# Density and formation energy computed for crystals that contain selenium

Using the unnamed code at the r2SCAN level, we obtain the density and formation energy for 11 crystals that contain selenium. The table below summarizes them. The formula of each crystal fixes its mean atomic mass, so this column is not a computed result.

```
crystal        structure  density (g/cm³)  formation energy (eV/atom)  mean atomic mass (u)
RbCa2AsSe          I-4m2              2.6                     -1.2452                 63.90
Nb2Se5              C2/m              4.0                     -0.5490                 82.95
Y2Si2Se7            C2/m              4.2                     -1.0797                 71.53
ZnBeSe2           Pmc2_1              4.9                     -0.8701                 58.08
KNaTa2Se6         P4/mmm              5.7                     -0.8370                 89.78
AlIn3Se4           Pm-3m              5.9                     -0.4754                 85.92
Sn3PbSeS3           Immm              6.0                     -0.4735                 92.31
Cd3Hg3Te2SeS3       P31m              6.5                     -0.4562                114.11
Zn4CdTe4Se          R-3m              6.8                     -0.2943                 96.33
YBi3Se2O4           Amm2              8.5                     -1.6312                 93.78
CdHg4Te4Se          R-3m              9.1                     -0.1238                150.41
```

The formation energy spans a range from -1.6312 eV/atom for YBi3Se2O4 to -0.1238 eV/atom for CdHg4Te4Se. The formation energy and the mean atomic mass largely move together: where the formation energy is higher, the mean atomic mass is usually higher too.

Compare Nb2Se5 with YBi3Se2O4. The formation energy of Nb2Se5 is higher (-0.5490 eV/atom against -1.6312 eV/atom), while its mean atomic mass is lower (82.95 u against 93.78 u). The 3 crystals that contain cadmium have a mean formation energy of -0.2914 eV/atom, the others one of -0.8951 eV/atom.